**Minimum direct gap and electron affinity of films that contain oxygen**

I calculated the minimum direct gap and electron affinity of 8 films that contain oxygen with HSE06@PBE, using GPAW, and the table lists the results. Before these calculations I relaxed the crystal structures with a different method, PBEsol.

```
crystal,crystal structure,film,minimum direct gap (eV),electron affinity (eV)
Ta2O5(010),Cmmm,19.5 Å,3.9,4.0
TaNO(001),C2/m,12.8 Å,3.1,3.9
SnSiO4(010),Cmmm,12.9 Å,3.4,5.4
La2SO2(11-20),P-3m1,6.0 Å,3.5,1.3
ZrHfO4(010),P2_1/c,7.3 Å,5.7,3.1
AlAsN2O(010),Cc,8.7 Å,3.6,3.7
ZnWO4(001),P2/c,4.9 Å,5.8,3.3
GeO2(100),rutile,8.9 Å,3.9,5.9
```

In this table the minimum direct gap and the electron affinity show no clear relation.